**Comparison of effective electron mass, lattice parameter a and effective hole mass across crystals with the spinel structure**

Listed below are 12 crystals with the spinel structure with their effective electron mass, lattice parameter a and effective hole mass. All values were computed with r2SCAN using VASP 6.6.1.

```
crystal   electron mass (mₑ)    a (Å)  hole mass (mₑ)
Sc2ZnSe4                0.22  11.0093             0.3
MgSc2Se4                0.50  11.1771             0.5
Sc2ZnS4                 0.30  10.4998             0.5
Ga2CdS4                 0.29  10.4209             0.7
CaY2Se4                 0.51  11.9857             0.8
La2CdS4                 0.28  11.7390             0.9
In2CdS4                 0.14  10.9234             1.0
Ga2CdO4                 0.23   8.6402             1.5
CaCo2S4                 0.60  10.1073             2.0
Ag2WO4                  0.62   9.3520             2.4
MgAl2O4                 0.39   8.0777             2.7
Cr2CdS4                 0.30  10.2841             4.4
```

Of all entries, CaY2Se4 has the largest lattice parameter a, at 11.9857 Å. MgAl2O4 has the smallest, at 8.0777 Å. Crystals with a larger lattice parameter a tend to have a smaller effective hole mass.

La2CdS4 and Sc2ZnS4 depart from this. La2CdS4 has the larger lattice parameter a (11.7390 Å against 10.4998 Å), yet its effective hole mass is larger (0.9 mₑ against 0.5 mₑ). A further exception is CaY2Se4, which has a larger lattice parameter a than Sc2ZnSe4 (11.9857 Å against 11.0093 Å), yet its effective hole mass is larger: 0.8 mₑ against 0.3 mₑ. With almost equal lattice parameters a, 10.4209 Å for Ga2CdS4 and 10.2841 Å for Cr2CdS4, the two crystals still differ markedly in effective hole mass: 0.7 mₑ against 4.4 mₑ. Averaged over the 3 crystals that contain oxygen, the lattice parameter a is 8.6900 Å. The remaining crystals average 10.9052 Å.